This entry records ionisation energy and electron affinity for 14 films that contain aluminium. None of the values are measured: each comes from an r2SCAN calculation in GPAW.

| crystal | crystal structure | film | ionisation energy (eV) | electron affinity (eV) |
|---|---|---|---|---|
| KAlMo2O8(10-10) | P-3m1 | 9.7 Å | 6.62 | 6.0 |
| AlGaS3(001) | C2/m | 13.5 Å | 6.79 | 5.0 |
| AlSiP3(001) | Pnma | 9.1 Å | 5.36 | 4.9 |
| AlInP2(100) | P-4m2 | 10.0 Å | 5.54 | 4.3 |
| Al2PN(100) | P-4m2 | 5.3 Å | 4.76 | 4.2 |
| Al2InSb3(010) | Imm2 | 13.5 Å | 4.96 | 4.1 |
| AlB3P2N2(010) | Cm | 7.6 Å | 4.98 | 3.9 |
| Al6SbAs3P2(010) | Cm | 18.2 Å | 5.35 | 3.7 |
| Al4SbAs2P(11-20) | P3m1 | 4.1 Å | 5.81 | 3.7 |
| Al2Se3(010) | Cc | 6.7 Å | 6.15 | 3.6 |
| NbAlO4(001) | C2/m | 18.5 Å | 7.17 | 3.5 |
| Al2CO(11-20) | P-6m2 | 3.5 Å | 5.68 | 3.1 |
| AlBN2(11-20) | P3m1 | 10.0 Å | 5.20 | 2.1 |
| YAlO3(11-20) | R-3c | 5.3 Å | 6.57 | 1.9 |

No obvious pattern links the ionisation energy of these crystals to their electron affinity. For electron affinity, the extremes are KAlMo2O8(10-10) at 6.0 eV and YAlO3(11-20) at 1.9 eV, the former being the largest and the latter the smallest in the set.